This table gives formation energy, mean nearest-neighbour distance and density for 11 crystals that contain zirconium. The values are not measured. They were calculated with PBE+D3(BJ), using VASP 6.6.1.

\begin{tabular}{lrrrr}
\hline
crystal & structure & formation energy (eV/atom) & mean nearest-neighbour distance (Å) & density (g/cm³) \\
\hline
ZrHfSi2O8 & Pmm2 & -2.71 & 1.866 & 5.688 \\
ZrHfV2S8 & C2/m & -1.25 & 2.412 & 4.624 \\
ZrHfBr3Cl5 & P1 & -1.82 & 2.433 & 3.870 \\
ZrS2 & P2\_1/c & -1.65 & 2.538 & 4.360 \\
ZrHf2Se2S4 & C2/m & -1.56 & 2.563 & 6.009 \\
ZrTi4Se10 & P-3m1 & -1.15 & 2.572 & 5.604 \\
ZrHfSe2S2 & Pm & -1.51 & 2.579 & 5.884 \\
ZrCl & wurtzite & -0.93 & 2.588 & 5.230 \\
Zr2HfTaSe8 & P2/m & -1.18 & 2.648 & 6.978 \\
ZrHf3Te3Se5 & Pm & -1.14 & 2.715 & 7.468 \\
ZrHfTe2Se2 & P2/m & -1.09 & 2.741 & 7.134 \\
\hline
\end{tabular}

Of all crystals in the table, ZrCl has the highest formation energy and ZrHfSi2O8 the lowest. The table shows a tendency for the mean nearest-neighbour distance to increase with the formation energy. Some crystals do not fit this tendency. ZrHfV2S8 and ZrS2 do not follow this tendency. ZrHfV2S8 has the higher formation energy (-1.25 eV/atom against -1.65 eV/atom), but its mean nearest-neighbour distance is smaller (2.412 Å against 2.538 Å). The tendency also fails for ZrCl and ZrHf3Te3Se5. ZrCl has the higher formation energy of the two (-0.93 eV/atom and -1.14 eV/atom), yet the mean nearest-neighbour distance of ZrCl, 2.588 Å, is smaller than the 2.715 Å of ZrHf3Te3Se5.